**Crystals that contain iron: maximum atomic spin moment and density of states near the Fermi level**

The table lists the maximum atomic spin moment and density of states near the Fermi level of 11 crystals that contain iron, calculated with PBEsol in GPAW 26.7.0. Unlike the other columns, the mean atomic mass is taken from the formula.

| crystal | structure | max. spin moment of an atom (μB) | DOS within 0.2 eV of the Fermi level (states/eV per atom) | mean atomic mass (u) |
|---|---|---|---|---|
| FeCo2 | P-6m2 | 1.579 | 1.616 | 57.90 |
| VFeCu2Sb2 | P4mm | 2.340 | 1.188 | 79.57 |
| TiFeSb | half-Heusler | 0.933 | 1.157 | 75.16 |
| GaFe2Ru | Heusler | 2.171 | 1.066 | 70.62 |
| Fe6NiPd | P4/mmm | 2.674 | 1.006 | 62.52 |
| FeCo2Pd2 | C2/m | 2.819 | 0.953 | 77.31 |
| Fe6CoNi2Pt | P4mm | 2.725 | 0.912 | 70.65 |
| Fe3CoPd3 | Cm | 2.819 | 0.878 | 77.96 |
| HfFeNO | R3m | 2.824 | 0.499 | 66.09 |
| Sr2FeRuO6 | P4/mmm | 3.099 | 0.450 | 42.81 |
| NaLiFe2Bi2 | P4mm | 2.453 | 0.362 | 93.26 |

At 3.099 μB, the maximum atomic spin moment of Sr2FeRuO6 is the largest in the table. At 0.933 μB, that of TiFeSb is the smallest. Crystals with a larger maximum atomic spin moment mostly have a lower density of states near the Fermi level. One exception is FeCo2Pd2 compared with NaLiFe2Bi2: a larger maximum atomic spin moment (2.819 μB against 2.453 μB), but a higher density of states near the Fermi level (0.953 states/eV per atom against 0.362 states/eV per atom).